# Band gaps computed for crystals of space group C2/m

Calculations with LDA in the unnamed code yielded the band gaps of 18 crystals of space group C2/m, which are listed below. The mean atomic mass listed in the table follows from the composition and requires no calculation.

```
crystal,band gap (eV),mean atomic mass (u)
Ta2O5,3.06,63
Al2O3,4.84,20
Ca3V2O8,3.47,27
I,0.00,127
TiO2,2.84,27
Ga2O3,2.52,37
AlCl3,4.91,33
CaC2,1.95,21
Nb2O5,2.05,38
PbS,1.51,120
Ba3Zn2As4,0.01,94
Hf2N2O,1.87,80
Ni3Se4,0.00,70
K2WO4,4.60,47
Mg2NbN3,0.80,31
Si3Sn,0.00,51
Te,0.00,128
La3SbO3,0.66,84
```

The data indicate an inverse tendency: where the band gap is larger, the mean atomic mass is mostly lower. One departure from the trend involves Ta2O5 and Mg2NbN3: Ta2O5 has the larger band gap of the two (3.06 eV versus 0.80 eV) but the higher mean atomic mass (63 u versus 31 u). The mean band gap is 2.88 eV for the 9 crystals that contain oxygen and 1.02 eV for the rest of the set.

It is well established that LDA tends to underestimate band gaps relative to measurement.